Calculated density of states near the Fermi level and Fermi velocity of crystals that contain oxygen

Below are density of states near the Fermi level and Fermi velocity for 8 crystals that contain oxygen, as obtained from calculations with PBE+U in GPAW 26.7.0. Structures used here come from an earlier relaxation with PBE.

| crystal | structure | DOS within 0.2 eV of the Fermi level (states/eV per atom) | mean Fermi velocity (×10⁵ m/s) |
|---|---|---|---|
| ZnSnO2 | P-6m2 | 0.193 | 5.14 |
| CuScO2 | P4/mmm | 0.294 | 5.00 |
| InCuO2 | P4mm | 0.331 | 5.23 |
| MgCuO2 | P-6m2 | 0.350 | 3.37 |
| ZnCuO2 | P-6m2 | 0.472 | 2.97 |
| CuO | P4_2/mmc | 0.505 | 3.40 |
| FeO | rock salt | 0.581 | 3.59 |
| MgCuO2 | R-3m | 0.753 | 1.43 |

InCuO2 has the highest Fermi velocity, at 5.23 ×10⁵ m/s. MgCuO2 (R-3m) has the lowest, at 1.43 ×10⁵ m/s. Where the density of states near the Fermi level is higher, the Fermi velocity is usually lower. Compared with MgCuO2 (P-6m2), FeO has a higher density of states near the Fermi level (0.581 states/eV per atom against 0.350 states/eV per atom) but a higher Fermi velocity (3.59 ×10⁵ m/s against 3.37 ×10⁵ m/s), contrary to the tendency.